**Calculated substitution energy, distance to the site's neighbours and change in volume per atom of platinum-doped crystals**

For 13 platinum-doped crystals, the table gives the substitution energy, distance to the site's neighbours and change in volume per atom as calculated with r2SCAN in the unnamed code.

```
crystal,crystal structure,defect,substitution energy (eV),mean distance to neighbours (Å),change in volume (%)
MoN,P6_3/mmc,"Pt-doped, cell of 32 atoms",4.5,2.34,1.50
ZnS,P6_3mc,"Pt-doped, cell of 32 atoms",3.2,2.37,0.33
ZnSnP2,I-42d,"Pt-doped, cell of 40 atoms",1.2,2.32,-1.75
Ti5Ni4P4,I4/m,"Pt-doped, cell of 26 atoms",0.3,2.63,2.02
Fe2As,P4/nmm,"Pt-doped, cell of 24 atoms",-0.1,2.66,2.14
In7Pd3,Im-3m,"Pt-doped, cell of 40 atoms",-0.2,2.81,0.02
Ti3Ir,Pm-3n,"Pt-doped, cell of 32 atoms",-0.3,2.81,0.21
ZrPd7As2,I4/mmm,"Pt-doped, cell of 30 atoms",-0.4,2.84,0.07
TiAu,P4/nmm,"Pt-doped, cell of 32 atoms",-0.8,2.97,-0.31
Ga5Ni,I4/mcm,"Pt-doped, cell of 24 atoms",-0.9,2.65,2.27
Ti2Pd,I4/mmm,"Pt-doped, cell of 27 atoms",-1.0,2.73,-0.07
LaInCu2,Heusler,"Pt-doped, cell of 32 atoms",-1.0,2.99,0.56
CuSn,NiAs type,"Pt-doped, cell of 32 atoms",-1.3,2.69,0.57
```

Crystals with a higher substitution energy tend to have a smaller distance to the site's neighbours, though not without exception. The tendency does not hold for Pt-doped In7Pd3 and Pt-doped Ga5Ni. Although Pt-doped In7Pd3 has a higher substitution energy (-0.2 eV, compared with -0.9 eV), its distance to the site's neighbours is larger: 2.81 Å against 2.65 Å. Of the crystals in the table, Pt-doped LaInCu2 has the largest distance to the site's neighbours, 2.99 Å, and Pt-doped ZnSnP2 the smallest distance to the site's neighbours, 2.32 Å.

The defect energies apply to neutral defects, with atoms exchanged with the pure elements.